# Results for crystals that contain gallium: density and mean nearest-neighbour distance

Below are 7 crystals that contain gallium with their density and mean nearest-neighbour distance. The values come from calculations with LDA, run in VASP 6.6.1. The mean atomic mass was not calculated with the other values. It is taken from the formula.

| crystal | structure | density (g/cm³) | mean atomic mass (u) | mean nearest-neighbour distance (Å) |
|---|---|---|---|---|
| GaCdCu | Pmmm | 7.957 | 81.9 | 2.529 |
| AlGa2InSe6 | R3 | 5.821 | 75.5 | 2.525 |
| AlGaInAs3 | Pmm2 | 5.053 | 72.7 | 2.461 |
| AlGa3AsPN2 | Cm | 5.008 | 46.3 | 2.069 |
| AlGa4Sb3P2 | R3m | 4.944 | 73.3 | 2.458 |
| AlGa2P3 | Imm2 | 3.622 | 43.2 | 2.340 |
| Li2Ga | Cmcm | 3.246 | 27.9 | 2.585 |

At 7.957 g/cm³, the density of GaCdCu is the highest here. The density of Li2Ga, 3.246 g/cm³, is the lowest. Where the mean atomic mass is higher, the density is mostly higher as well.

Not every pair fits. For AlGa4Sb3P2 the mean atomic mass is 73.3 u, for AlGaInAs3 it is 72.7 u, so AlGa4Sb3P2 has the higher mean atomic mass. Its density, 4.944 g/cm³, is still lower than that of AlGaInAs3, 5.053 g/cm³. To get the density, divide the mean atomic mass in u by the volume per atom in Å³. Then multiply by 1.6605. The result is in g/cm³.